## Computed mean nearest-neighbour distance, surface energy and electron affinity in films that contain vanadium

The table below lists the mean nearest-neighbour distance, surface energy and electron affinity of 6 films that contain vanadium. I calculated all values with r2SCAN+rVV10 in the unnamed plane-wave code.

```
crystal     crystal structure    film  mean nearest-neighbour distance (Å)  surface energy (J/m²)  electron affinity (eV)
BiVO4(100)             P4/nbm  11.2 Å                               1.8145                  0.433                   5.322
MgVO3(010)               Cmcm  10.1 Å                               1.8136                  0.977                   3.619
YVO4(101)              I4_1/a  13.7 Å                               1.8036                  1.313                   2.823
LuVO4(110)           I4_1/amd  10.0 Å                               1.7884                  1.140                   4.880
TaVO5(010)             P2_1/m   9.3 Å                               1.7779                  0.940                   5.178
NbVO5(010)                 Cm   3.7 Å                               1.7386                  0.689                   4.529
```

Crystals with a larger electron affinity mostly have a lower surface energy. There are exceptions, such as LuVO4(110) and MgVO3(010): LuVO4(110) has the larger electron affinity (4.880 eV against 3.619 eV), yet its surface energy is higher (1.140 J/m² against 0.977 J/m²). Of all entries, BiVO4(100) has the largest electron affinity, at 5.322 eV, and YVO4(101) the smallest, at 2.823 eV.